Survey of point defects in crystals that contain titanium with respect to substitution energy, density of states near the Fermi level and distance to the site's neighbours

Listed below are 11 point defects in crystals that contain titanium together with their substitution energy, density of states near the Fermi level and distance to the site's neighbours. Each value is the result of an LDA calculation performed in the unnamed code.

```
crystal    crystal structure                      defect  substitution energy (eV)  DOS within 0.4 eV of the Fermi level (states/eV per atom)  mean distance to neighbours (Å)
Ti                    P6/mmm   V-doped, cell of 36 atoms                      0.35                                                       1.11                             2.77
Sr2TiRuO6             P4/mmm  Na-doped, cell of 40 atoms                      3.47                                                       0.35                             2.74
Ti2Ga               P6_3/mmc  Ge-doped, cell of 36 atoms                     -0.65                                                       0.99                             2.74
TiTaW2Mo4               R-3m  Hf-doped, cell of 32 atoms                      0.35                                                       0.59                             2.74
TiAlCu2              Heusler  Nb-doped, cell of 32 atoms                      0.95                                                       0.48                             2.61
Ti2Se3S                 P3m1  As-doped, cell of 24 atoms                      1.43                                                       0.35                             2.53
Ti6C5N                  C2/m  As-doped, cell of 36 atoms                      2.60                                                       0.23                             2.32
TiTa3C3                  R3m  Zr-doped, cell of 28 atoms                     -0.28                                                       0.40                             2.27
Ti5Al2C3                R-3m  Mg-doped, cell of 40 atoms                      3.81                                                       0.34                             2.23
Ti4VCrC4                C2/m   S-doped, cell of 30 atoms                      0.23                                                       0.61                             2.23
Ti5WC6                  C2/m   B-doped, cell of 36 atoms                      0.44                                                       0.27                             2.17
```

No crystal in the table exceeds the substitution energy of Mg-doped Ti5Al2C3, which is 3.81 eV, and none falls below that of Ge-doped Ti2Ga, which is -0.65 eV. Across the table, the density of states near the Fermi level tends to decrease as the substitution energy increases, though not in every case. Not every pair follows the trend, however. V-doped Ti has a higher substitution energy than Zr-doped TiTa3C3, with 0.35 eV compared with -0.28 eV, but its density of states near the Fermi level of 1.11 states/eV per atom is higher than the 0.40 states/eV per atom of Zr-doped TiTa3C3.